This entry collects volume per atom and density of 15 crystals of space group P2/m that contain carbon. We calculated everything with PBE, using VASP. For the mean atomic mass, the formula is all we need, so it isn't a result of the calculations.

<table>
<tr><th>crystal</th><th>volume per atom (Å³)</th><th>mean atomic mass (u)</th><th>density (g/cm³)</th></tr>
<tr><td>Li3CuB4C4</td><td>8.0</td><td>15</td><td>3.039</td></tr>
<tr><td>MgZnB4C4</td><td>9.4</td><td>18</td><td>3.203</td></tr>
<tr><td>AlAgB4C4</td><td>9.7</td><td>23</td><td>3.876</td></tr>
<tr><td>MgCdB4C4</td><td>10.3</td><td>23</td><td>3.687</td></tr>
<tr><td>MgPbB4C4</td><td>11.2</td><td>32</td><td>4.806</td></tr>
<tr><td>Ti8Al4CN3</td><td>13.4</td><td>34</td><td>4.214</td></tr>
<tr><td>TlAgB4C4</td><td>12.6</td><td>40</td><td>5.298</td></tr>
<tr><td>HfTi2MoC4</td><td>10.8</td><td>52</td><td>8.060</td></tr>
<tr><td>Nb2Mo2CN3</td><td>10.4</td><td>54</td><td>8.579</td></tr>
<tr><td>TiTaC2</td><td>10.7</td><td>63</td><td>9.775</td></tr>
<tr><td>TiTa2NbC4</td><td>11.0</td><td>69</td><td>10.391</td></tr>
<tr><td>ZrTaC2</td><td>12.0</td><td>74</td><td>10.210</td></tr>
<tr><td>Zr4Hf4SiCN6</td><td>12.9</td><td>75</td><td>9.673</td></tr>
<tr><td>Hf2TaNbC4</td><td>11.8</td><td>85</td><td>11.913</td></tr>
<tr><td>TaNbW2C4</td><td>10.9</td><td>86</td><td>13.186</td></tr>
</table>

TaNbW2C4 comes out with the highest density, 13.186 g/cm³. The lowest density belongs to Li3CuB4C4, at 3.039 g/cm³. In most cases the crystal with the higher density also has the higher mean atomic mass. Not every pair follows it. For TiTa2NbC4 the density is 10.391 g/cm³ and for Zr4Hf4SiCN6 it is 9.673 g/cm³, but the mean atomic mass of TiTa2NbC4 (69 u) is lower than that of Zr4Hf4SiCN6 (75 u). For Zr4Hf4SiCN6, the heavier atoms are outweighed by a larger volume per atom: 12.9 Å³, compared with 11.0 Å³ for TiTa2NbC4. That is why Zr4Hf4SiCN6 is the less dense of the two. Among the crystals, 5 contain tantalum. Their mean density is 11.095 g/cm³, against 5.444 g/cm³ for the remaining ones.